For 6 crystals of space group Cmcm that contain oxygen, the minimum direct gap, lattice parameter b and volume per atom were computed with LDA in Quantum ESPRESSO 7.5. The table shows them.

| crystal | minimum direct gap (eV) | b (Å) | volume per atom (Å³) |
|---|---|---|---|
| InAsO4 | 1.9 | 8.03 | 12.6 |
| MgSO4 | 6.0 | 7.81 | 10.6 |
| CaSO4 | 5.6 | 8.00 | 13.0 |
| VInO4 | 3.2 | 8.40 | 13.1 |
| CdSO4 | 3.6 | 8.11 | 12.6 |
| MgTi2O5 | 2.9 | 9.62 | 11.0 |

In most cases, the crystal with the larger lattice parameter b has the smaller minimum direct gap. An exception is VInO4: its lattice parameter b is larger than that of InAsO4 (8.40 Å against 8.03 Å), yet its minimum direct gap is larger (3.2 eV against 1.9 eV). Of the crystals, 3 contain sulfur. Their mean lattice parameter b is 7.97 Å, that of the others 8.68 Å.